Calculated transverse speed of sound and mean nearest-neighbour distance of crystals of space group Pm-3m

For 9 crystals of space group Pm-3m, the transverse speed of sound and mean nearest-neighbour distance were calculated with PET-OMAD-S using UPET, and the results are collected below. The listed mean atomic mass derives from composition alone, not from the calculations.

```
crystal,transverse speed of sound (km/s),mean nearest-neighbour distance (Å),mean atomic mass (u)
Mg3CdO4,4.3,2.1981,31.17
Ca3ZnO4,4.3,2.3294,31.20
Sc4S3N,4.4,2.4952,36.25
Sn4AsP3,2.5,2.7819,80.34
ScPb3S4,1.9,2.8729,99.35
Na8Se3S,2.4,2.8778,37.74
MgPb3Se4,1.9,2.9929,120.22
RbNa3Br4,1.8,3.1370,59.26
RbK3I4,1.2,3.5422,88.80
```

The transverse speed of sound is usually lower where the mean nearest-neighbour distance is larger. Sc4S3N runs against this trend: its mean nearest-neighbour distance is larger than that of Mg3CdO4 (2.4952 Å against 2.1981 Å), yet its transverse speed of sound is higher (4.4 km/s against 4.3 km/s). The transverse speed of sound is highest for Sc4S3N, at 4.4 km/s, and lowest for RbK3I4, at 1.2 km/s.